I run LDA calculations in Elk for 12 crystals of three elements, and the table shows the resulting minimum direct gaps. The geometries are those relaxed with HSE06, a separate step with another method. The mean atomic mass is not a calculated result. It follows from the formula alone.

\begin{tabular}{lrrr}
\hline
crystal & structure & minimum direct gap (eV) & mean atomic mass (u) \\
\hline
RbCdF3 & cubic perovskite & 4.30 & 50.97 \\
CdSiP2 & I-42d & 1.25 & 50.61 \\
MgSiO3 & R-3 & 6.33 & 20.08 \\
BaSnO3 & cubic perovskite & 1.25 & 60.81 \\
B2SbAs & P-4m2 & 0.47 & 54.58 \\
LaCuO2 & R-3m & 2.49 & 58.61 \\
Mg4TeSe3 & Pm-3m & 1.11 & 57.72 \\
B2AsP & P-4m2 & 0.81 & 31.88 \\
SrAg2S2 & I4\_1/amd & 1.99 & 73.50 \\
Ba2SnO4 & I4/mmm & 3.09 & 65.34 \\
Mg3BN3 & P4/mmm & 0.58 & 17.96 \\
AlAgSe2 & I-42d & 1.00 & 73.20 \\
\hline
\end{tabular}

B2SbAs has the smallest minimum direct gap, 0.47 eV, and MgSiO3 the largest, 6.33 eV. Between the mean atomic mass and the minimum direct gap, this table shows no clear relation. RbCdF3 has a minimum direct gap of 4.30 eV and CdSiP2 one of 1.25 eV, although their mean atomic mass is almost the same (50.97 u and 50.61 u).